Table of band gaps for crystals that contain strontium

Below are calculated values of band gaps for 10 crystals that contain strontium. The calculations used WC in SIESTA 5.4.2. The crystal structures had been relaxed with PBE before these calculations. Mean atomic masses are taken from the formulas.

```
crystal      structure  band gap (eV)  mean atomic mass (u)
SrLi4         P6_3/mmc            0.0                  23.1
SrCrCdBiSe6      F-43m            0.0                  93.5
SrHfFe2O6          R32            0.0                  47.4
Sr2ZrNbO6       P4/mmm            0.0                  45.5
BaSrNb2O6       P4/mmm            0.0                  50.7
Ba2SrSn3O9       P-3m1            0.2                  57.5
Sr2InSbN4         C2/m            0.3                  58.5
SrSc2PbO6          R32            0.4                  48.1
SrCaZrTiO6         I-4            2.7                  36.3
Ba3SrNb2O9    P6_3/mmc            3.3                  55.3
```

These data show no clear trend of mean atomic mass with band gap.

WC tends to give band gaps below the measured values.